**Lattice parameter a and formation energy for a set of crystals with the cubic perovskite structure that contain oxygen**

This table gives calculated values of the lattice parameter a and formation energy for 9 crystals with the cubic perovskite structure that contain oxygen. The calculations used PBEsol as implemented in Quantum ESPRESSO.

```
crystal  a (Å)  formation energy (eV/atom)
BaVO3     3.90                      −2.796
NbPbO3    4.04                      −2.079
BaRuO3    3.98                      −1.851
GeSiO3    3.58                      −1.849
CaMoO3    3.91                      −2.418
LiWO3     3.87                      −2.105
LaScO3    4.02                      −3.438
MgNbO3    3.96                      −2.259
KBiO3     4.23                      −1.096
```

In this table, the lattice parameter a and the formation energy show no clear relation to each other. The formation energy ranges from −3.438 eV/atom for LaScO3 to −1.096 eV/atom for KBiO3. The lattice parameter a does not settle the formation energy, as NbPbO3 and LaScO3 show. Their lattice parameter a is close (4.04 Å against 4.02 Å), while their formation energy is −2.079 eV/atom against −3.438 eV/atom.